The static permittivity and electronic permittivity of crystals of four elements, as calculated

The following table holds calculated values of the static permittivity and electronic permittivity for 10 crystals of four elements. The calculations were done with PBE in VASP. The mean atomic mass is listed for reference. It follows from the formula and is not a result of the calculations.

| crystal | static relative permittivity | mean atomic mass (u) | electronic relative permittivity |
|---|---|---|---|
| K2NaAlF6 (Fm-3m) | 7.30 | 24 | 2.0 |
| NaAlSi2O6 (C2/c) | 7.57 | 20 | 2.9 |
| Mg4SiGeO8 (P3m1) | 8.64 | 23 | 3.0 |
| Mg2ZrHfO6 (R3) | 15.74 | 41 | 4.0 |
| Mg2TiSiO6 (R3) | 14.81 | 22 | 4.1 |
| Sr2HfSnO6 (I4/m) | 26.06 | 57 | 4.2 |
| Zn2SiGeN4 (P2_1) | 10.06 | 36 | 5.3 |
| MgCdSeS (R3m) | 8.59 | 62 | 5.3 |
| SrCaTi2O6 (Amm2) | 65.27 | 32 | 5.4 |
| Sc2Al3GaN6 (C2/m) | 35.89 | 27 | 7.6 |

The static permittivity and the electronic permittivity broadly rise together: the crystals with a higher static permittivity mostly have a higher electronic permittivity. This does not hold for Mg2ZrHfO6 and MgCdSeS. The static permittivity of Mg2ZrHfO6 is higher (15.74 against 8.59), but its electronic permittivity is lower, at 4.0 against 5.3.